Calculated degree of spin polarisation near the Fermi level and net spin moment per atom of crystals of three elements

The table lists the degree of spin polarisation near the Fermi level and net spin moment per atom of 10 crystals of three elements, calculated with LDA in VASP 6.6.1. All structures were first relaxed with PBEsol, a method other than the one used here.

| crystal | degree of spin polarisation (%) | net moment per atom (μB) |
|---|---|---|
| CuSnO3 (R32) | 84 | 0.204 |
| Fe4Co3Ni (Im-3m) | 75 | 2.028 |
| MgCoO2 (P4/mmm) | 75 | 0.377 |
| NiCu3Pt (R3m) | 37 | 0.075 |
| CsMnP (P4/nmm) | 53 | 0.521 |
| TaCrN2 (R-3m) | 13 | 0.402 |
| RbFeS2 (C2/c) | 36 | 0.224 |
| Co3Sn2S2 (R-3m) | 17 | 0.105 |
| Co4NiGe (P-6m2) | 67 | 0.796 |
| SrRuO3 (I4/mcm) | 11 | 0.229 |

In this table, the net spin moment per atom and the degree of spin polarisation near the Fermi level show no clear relation. Across the table, the degree of spin polarisation near the Fermi level spans from 11 % for SrRuO3 up to 84 % for CuSnO3.